For 12 point defects in crystals that contain sulfur, the defect formation energy, outward shift of the neighbours and gap between filled and empty levels were calculated with PBE+D3(BJ) in the unnamed code. The results are given in the following table.

```
crystal     crystal structure                                                               defect  defect formation energy (eV)  mean outward shift of neighbours (Å)  gap between filled and empty levels (eV)
Hf3Se5S                    Cm                  Hf vacancy (next to 1 S and 5 Se), cell of 26 atoms                         7.135                                 -0.05                                      0.00
Mo2SeS3                  P3m1           Se-on-Mo antisite (next to 3 S and 3 Se), cell of 24 atoms                         5.859                                  0.09                                      0.00
WMoSe2S2                P-6m2                                   S-on-Mo antisite, cell of 24 atoms                         5.467                                  0.04                                      0.00
MoSeS                   P-6m2                          Mo vacancy (next to 6 Se), cell of 23 atoms                         5.106                                 -0.09                                      0.00
Mo4Te3S5                 P3m1                           Mo vacancy (site 1 of 4), cell of 35 atoms                         4.018                                 -0.04                                      0.00
Ga3InSe3S                P3m1  S vacancy, +2% biaxial strain in the (0001) plane, cell of 31 atoms                         3.429                                 -0.07                                      0.21
BiSbS3                 P2_1/m                                   S-on-Sb antisite, cell of 30 atoms                         1.470                                  0.02                                      0.00
Sb2SeSI2               P2_1/m                                         Se vacancy, cell of 23 atoms                         1.451                                 -0.20                                      1.29
BiSb3Te4S2                R3m                     S-on-Te antisite (site 3 of 4), cell of 30 atoms                        -0.279                                 -0.10                                      0.37
ZrTiSe2S2                P3m1                    S-on-Se antisite (next to 3 Ti), cell of 24 atoms                        -0.353                                 -0.04                                      0.02
Mo4TeSe4S3                 Cm                     S-on-Se antisite (site 3 of 4), cell of 24 atoms                        -0.497                                 -0.02                                      0.61
W2SeS3                   Pmm2                                   S-on-Se antisite, cell of 24 atoms                        -0.625                                 -0.02                                      0.87
```

Of the crystals in the table, the Hf vacancy in Hf3Se5S has the highest defect formation energy, at 7.135 eV, and the S-on-Se antisite in W2SeS3 has the lowest, at -0.625 eV. The defect formation energy tends to decrease as the gap between filled and empty levels increases. Crystals whose gap between filled and empty levels is larger mostly show a lower defect formation energy. The tendency is not followed by the Se vacancy in Sb2SeSI2 and the S-on-Se antisite in ZrTiSe2S2. Here the Se vacancy in Sb2SeSI2 has the larger gap between filled and empty levels, 1.29 eV compared with 0.02 eV, while its defect formation energy of 1.451 eV is higher than the value of -0.353 eV for the S-on-Se antisite in ZrTiSe2S2.

The energies listed are for neutral defects, where atoms are exchanged with the pure elements.